**Volume per atom and density of crystals of three elements**

Calculations with MACE-MPA-0 in MACE 0.3.16 give the volume per atom and density of 10 crystals of three elements, collected in the table below.

| crystal | volume per atom (Å³) | density (g/cm³) |
|---|---|---|
| Mg3ZnS4 (C2/m) | 17.4 | 3.173 |
| TiWO5 (Pm) | 12.5 | 5.926 |
| NbTeS (F-43m) | 26.2 | 5.338 |
| ThFe2Si2 (I4/mmm) | 15.6 | 8.500 |
| Si4SnC3 (P3m1) | 13.4 | 4.147 |
| RbOs2S6 (Fd-3m) | 23.5 | 5.164 |
| MnFe3N (Pm-3m) | 10.7 | 7.327 |
| Si3Ge3N8 (R3) | 10.7 | 4.580 |
| Ti7IrSi8 (Pm) | 14.5 | 5.381 |
| MgZn3Te4 (Pm) | 31.1 | 4.874 |

NbTeS and Ti7IrSi8 have nearly the same density, 5.338 g/cm³ and 5.381 g/cm³, but clearly different volumes per atom: 26.2 Å³ and 14.5 Å³. In this table, density and volume per atom show no clear relation to each other. A crystal's density follows from two numbers: the mean atomic mass and the volume per atom. Dividing the first, in u, by the second, in Å³, and multiplying by 1.6605 yields g/cm³. The 3 crystals that contain sulfur have a mean volume per atom of 22.4 Å³, the others one of 15.5 Å³.